Crystals of the Cu3Au type that contain zirconium and their calculated densities

Using LDA in VASP 6.6.1, we obtain the densities of 6 crystals of the Cu3Au type that contain zirconium. The table below lists the results. The formula fixes the mean atomic mass, so this column does not depend on the calculations.

```
crystal,mean atomic mass (u),density (g/cm³)
Mg3Zr,41.0,3.28
ZrH3,23.6,5.41
Zr3Cu,84.3,7.51
ZrRh3,100.0,11.37
ZrPt3,169.1,17.88
ZrOs3,165.5,18.17
```

ZrOs3 has the highest density in the table, 18.17 g/cm³, and Mg3Zr has the lowest, 3.28 g/cm³. Crystals with a higher mean atomic mass tend to have a higher density as well, though the relation is not strict.

Mg3Zr and ZrH3 go against this tendency: Mg3Zr has the higher mean atomic mass (41.0 u against 23.6 u), yet its density is lower (3.28 g/cm³ against 5.41 g/cm³). Heavier atoms alone would make Mg3Zr denser than ZrH3. The larger room they take up, 20.75 Å³ per atom compared with 7.23 Å³, reverses this and makes Mg3Zr the less dense of the two.